The table lists the electron affinity, ionisation energy, mean nearest-neighbour distance and band gap of 6 films that contain indium, as calculated with PBE in Quantum ESPRESSO.

```json
[
  {"crystal": "AgInTe2(11-20)", "crystal structure": "R3m", "film": "7.0 Å", "electron affinity (eV)": 4.482, "ionisation energy (eV)": 5.03, "mean nearest-neighbour distance (Å)": 2.76, "band gap (eV)": 0.546},
  {"crystal": "InAlN2(11-20)", "crystal structure": "R3m", "film": "6.7 Å", "electron affinity (eV)": 4.302, "ionisation energy (eV)": 5.26, "mean nearest-neighbour distance (Å)": 1.91, "band gap (eV)": 0.953},
  {"crystal": "Sc2InN3(001)", "crystal structure": "Immm", "film": "19.4 Å", "electron affinity (eV)": 3.197, "ionisation energy (eV)": 3.75, "mean nearest-neighbour distance (Å)": 2.20, "band gap (eV)": 0.551},
  {"crystal": "Ga2InAsP2(100)", "crystal structure": "–", "film": "8 Å, As at the surface", "electron affinity (eV)": 3.875, "ionisation energy (eV)": 5.13, "mean nearest-neighbour distance (Å)": 2.42, "band gap (eV)": 1.258},
  {"crystal": "InSb(110)", "crystal structure": "–", "film": "9 Å, Sb at the surface", "electron affinity (eV)": 3.872, "ionisation energy (eV)": 4.57, "mean nearest-neighbour distance (Å)": 2.86, "band gap (eV)": 0.703},
  {"crystal": "In2BiSb(11-20)", "crystal structure": "–", "film": "7 Å, Bi at the surface", "electron affinity (eV)": 4.139, "ionisation energy (eV)": 4.37, "mean nearest-neighbour distance (Å)": 2.90, "band gap (eV)": 0.231}
]
```

The band gap ranges from 0.231 eV for In2BiSb(11-20) to 1.258 eV for Ga2InAsP2(100). The band gap broadly follows the ionisation energy: where the ionisation energy is higher, the band gap is mostly larger too. One exception concerns AgInTe2(11-20) and Sc2InN3(001). The ionisation energy is higher for AgInTe2(11-20) (5.03 eV) than for Sc2InN3(001) (3.75 eV), while the band gap of AgInTe2(11-20), at 0.546 eV, is smaller than that of Sc2InN3(001), at 0.551 eV.